Below you will find 6 films that contain germanium, together with their work function and density of states near the Fermi level. These numbers were calculated using GPAW 26.7.0 and PBEsol+SOC. A separate method, PBEsol, was used to relax the crystal structures before these calculations were run.

| crystal | crystal structure | film | work function (eV) | DOS within 0.2 eV of the Fermi level (states/eV per atom) |
|---|---|---|---|---|
| Zr2Pt6Si3Ge(100) | – | 7 Å, Zr at the surface | 3.140 | 0.4 |
| MoSiGe(110) | I4mm | 11.5 Å | 4.275 | 0.5 |
| Pt6Si3GeSn2(100) | – | 7 Å, Sn at the surface | 4.345 | 0.4 |
| NbGe2(0001) | P6_222 | 4.5 Å | 4.365 | 0.7 |
| Ti2Pt6Si3Ge(100) | – | 7 Å, Ti at the surface | 4.553 | 0.5 |
| Re2SiGe(001) | P2_1 | 9.7 Å | 4.704 | 0.7 |

The work function ranges from 3.140 eV for Zr2Pt6Si3Ge(100) up to 4.704 eV for Re2SiGe(001). The work function and the density of states near the Fermi level tend to rise together in this table, although not without exception. Compare Pt6Si3GeSn2(100) with MoSiGe(110). Although Pt6Si3GeSn2(100) has the larger work function of the two (4.345 eV and 4.275 eV), its density of states near the Fermi level of 0.4 states/eV per atom is lower than the 0.5 states/eV per atom of MoSiGe(110).